The elastic constant C33, elastic constant C11, formation energy and elastic constant C44 of crystals that contain rhodium from calculations

In this section we compare 11 crystals that contain rhodium. With PET-OMat-S in UPET, we calculate their elastic constant C33, elastic constant C11, formation energy and elastic constant C44, which the table lists.

```
crystal    structure  C33 (GPa)  C11 (GPa)  formation energy (eV/atom)  C44 (GPa)
AlRhRuW         P4mm        324     407.05                       -0.48        147
AuRhPb4         I422         91      81.53                       -0.05         12
Fe3Ni2Rh        P3m1        345     313.54                        0.01         47
Al5PtRh4        P4/m        226     295.67                       -1.05        102
CuAg2Rh       P4/mmm        143     193.48                        0.20         64
Cs4AgRhC4      P-3m1        181      28.31                        0.19          2
Fe4Rh           R-3m        339     252.78                        0.10         60
Al3NiRhRu       P4mm        318     291.96                       -0.82        106
Cu7Rh          P-6m2        253     195.44                        0.23         10
Ti2CuRh       P4/mmm        171     152.11                       -0.41         61
TiTaRhRu        P4mm        323     334.80                       -0.56         68
```

Of all the crystals here, Cu7Rh shows the highest formation energy, at 0.23 eV/atom, while Al5PtRh4 shows the lowest formation energy, at -1.05 eV/atom. The elastic constant C44 and the formation energy mostly move in opposite directions: a higher elastic constant C44 usually comes with a lower formation energy. CuAg2Rh does not follow this trend. Its elastic constant C44 is higher than that of AuRhPb4 (64 GPa against 12 GPa), but its formation energy is higher (0.20 eV/atom against -0.05 eV/atom). We find a further exception in AlRhRuW and Al5PtRh4. Although AlRhRuW has the higher elastic constant C44 (147 GPa for AlRhRuW, 102 GPa for Al5PtRh4), its formation energy of -0.48 eV/atom is higher than the -1.05 eV/atom of Al5PtRh4. The 3 crystals that contain aluminium have a mean formation energy of -0.78 eV/atom, while the others average -0.04 eV/atom.

Some of these crystals exist only on paper, and calculations like these do not reveal whether all of them can be made.